We calculated the mean nearest-neighbour distance, effective electron mass and band gap of 11 crystals of space group Pmm2 with vdW-DF-cx, using SIESTA 5.4.2. The results are listed below. Mean atomic masses need no calculation of the kind above. They are read off the chemical formula.

| crystal | mean nearest-neighbour distance (Å) | mean atomic mass (u) | electron mass (mₑ) | band gap (eV) |
|---|---|---|---|---|
| CdHgPBr | 2.56 | 106.0 | 0.132 | 0.918 |
| Zn4TeSe2S | 2.44 | 72.4 | 0.108 | 1.221 |
| TiHgCl2O2 | 2.18 | 58.6 | 0.835 | 1.991 |
| Ca3ZnO4 | 2.17 | 31.2 | 0.368 | 1.966 |
| TiCdCl2O2 | 2.16 | 43.9 | 0.988 | 2.075 |
| TaPb2BiO6 | 2.10 | 90.0 | 0.520 | 1.252 |
| TiZnCl2O2 | 2.10 | 36.0 | 1.046 | 1.960 |
| BaSrTi2O6 | 2.09 | 41.7 | 0.572 | 1.811 |
| TaPb2SbO6 | 2.08 | 81.3 | 0.454 | 0.629 |
| Hf2SiSnO8 | 1.81 | 52.6 | 1.095 | 3.363 |
| Al3B5N8 | 1.53 | 15.4 | 0.886 | 2.958 |

There is a tendency for the band gap to be larger when the effective electron mass is larger. The tendency does not hold for TaPb2BiO6 and Ca3ZnO4. Although TaPb2BiO6 has a larger effective electron mass (0.520 mₑ against 0.368 mₑ), its band gap of 1.252 eV is smaller than the 1.966 eV of Ca3ZnO4. The band gap ranges from 0.629 eV for TaPb2SbO6 to 3.363 eV for Hf2SiSnO8.